The table below lists the longitudinal speed of sound, mean nearest-neighbour distance and minimum optical phonon frequency of 15 crystals that contain tantalum, calculated with PET-OMat-S in UPET 0.3.1. The mean atomic mass is derived from the formula alone and does not come from the calculations.

| crystal | longitudinal speed of sound (km/s) | mean nearest-neighbour distance (Å) | mean atomic mass (u) | min. optical phonon at Γ (cm⁻¹) |
|---|---|---|---|---|
| HfTa2NbN4 (Pmm2) | 6.76 | 2.24 | 86 | 137 |
| TaCo4Ir2W (Amm2) | 5.40 | 2.58 | 123 | 91 |
| Ta2W2CN3 (Imm2) | 6.43 | 2.21 | 98 | 136 |
| TiTa3Si2 (Fmm2) | 5.46 | 2.60 | 108 | 106 |
| Ta4NbC4 (I4/m) | 6.17 | 2.14 | 96 | 140 |
| HfTa3C4 (P4/mmm) | 6.24 | 2.24 | 96 | 109 |
| Ta2NbAl9 (Fmmm) | 6.43 | 2.73 | 58 | 90 |
| TaNbCo6 (P4/mmm) | 5.81 | 2.57 | 78 | 130 |
| ZrTaN2 (P-6m2) | 6.76 | 2.25 | 75 | 144 |
| Ti2TaW5 (I4/mmm) | 4.34 | 2.77 | 149 | 116 |
| Ta6Al7 (R-3m) | 5.18 | 2.65 | 98 | 78 |
| TaNb4P5 (Amm2) | 6.90 | 2.55 | 71 | 69 |
| TaNbMo3 (R3m) | 5.47 | 2.75 | 112 | 164 |
| TiTa3P4 (Pm-3m) | 5.41 | 2.52 | 89 | −126 |
| Zr4Ta2CN5 (P3m1) | 6.55 | 2.28 | 67 | 51 |

- The longitudinal speed of sound and the mean atomic mass tend to move in opposite directions: where the longitudinal speed of sound is higher, the mean atomic mass is mostly lower.
- Ta2W2CN3 and TaNbCo6 run against this tendency. Ta2W2CN3 has the higher longitudinal speed of sound of the two (6.43 km/s against 5.81 km/s), yet its mean atomic mass is higher (98 u against 78 u).
- Of the crystals in the table, TaNb4P5 has the highest longitudinal speed of sound (6.90 km/s) and Ti2TaW5 the lowest (4.34 km/s).
- For the 3 entries that contain titanium, the longitudinal speed of sound averages 5.07 km/s. The remaining entries average 6.17 km/s.

Any negative frequency in the phonon table corresponds to an imaginary frequency and signals that the structure, as currently arranged, is not stable.